## Mean nearest-neighbour distance and density of crystals that contain mercury

We calculated the mean nearest-neighbour distance and density of 12 crystals that contain mercury with PBE, using VASP. The results are listed below. Mean atomic masses need no calculation of the kind above. They are read off the chemical formula.

```
crystal              mean nearest-neighbour distance (Å)  mean atomic mass (u)  density (g/cm³)
Hg3Sb2 (Pn-3m)                                      3.00                 169.1            8.476
KNi2Hg9 (P6/mmm)                                    2.87                 163.5           10.844
Hg6Se5S (Cm)                                        2.67                 135.9            7.479
ZnCdHg4Te4S2 (P3m1)                                 2.71                 129.6            6.692
CdHg4Se4S (Imm2)                                    2.66                 126.3            7.032
ZnHg4Se5 (I-4m2)                                    2.65                 126.3            7.166
Cd3HgSe4 (P-43m)                                    2.69                 106.7            5.895
ZnCdHg8S10 (C222)                                   2.54                 105.2            6.676
Mg2Hg2TeSe2S (Pm)                                   2.61                  95.9            5.433
Zn2CdHgSe4 (P3m1)                                   2.54                  95.0            5.870
HgCl2 (I-42d)                                       2.55                  90.5            4.099
Hg2Ru2O7 (Fd-3m)                                    2.02                  65.0            8.661
```

- Compared pair by pair, the crystal whose mean atomic mass is higher usually has the larger mean nearest-neighbour distance too.
- The tendency does not hold for CdHg4Se4S and Cd3HgSe4. Although CdHg4Se4S has a higher mean atomic mass (126.3 u against 106.7 u), its mean nearest-neighbour distance of 2.66 Å is smaller than the 2.69 Å of Cd3HgSe4.
- Hg3Sb2 has the largest mean nearest-neighbour distance in the table, 3.00 Å, and Hg2Ru2O7 has the smallest mean nearest-neighbour distance, 2.02 Å.

Whether all of these crystals can be made is not shown by such calculations. Some exist only on paper.